Using PET-OMat-S as implemented in UPET, we computed the surface energy and mean nearest-neighbour distance of 8 films that contain boron. The table below summarizes these values.

| crystal | crystal structure | film | surface energy (J/m²) | mean nearest-neighbour distance (Å) |
|---|---|---|---|---|
| Co2B(101) | I4/mcm | 7.9 Å | 2.668 | 2.0534 |
| V3B2(100) | P4/mbm | 11.4 Å | 3.763 | 2.0461 |
| NbMnB2(010) | Amm2 | 9.6 Å | 3.172 | 2.0037 |
| FeB(110) | I4_1/amd | 5.1 Å | 2.175 | 1.9369 |
| FeNiB2(010) | Amm2 | 7.3 Å | 2.851 | 1.9307 |
| RuB2(100) | Pmmn | 11.4 Å | 2.376 | 1.8967 |
| MnIrB4(110) | Pmm2 | 7.3 Å | 1.774 | 1.8359 |
| YB2C2(101) | P4/mbm | 5.8 Å | 1.804 | 1.6773 |

There is a broad tendency for the surface energy to be higher in crystals whose mean nearest-neighbour distance is larger. An exception is Co2B(101): its mean nearest-neighbour distance is larger than that of NbMnB2(010) (2.0534 Å against 2.0037 Å), yet its surface energy is lower (2.668 J/m² against 3.172 J/m²). The mean nearest-neighbour distance ranges from 1.6773 Å for YB2C2(101) up to 2.0534 Å for Co2B(101).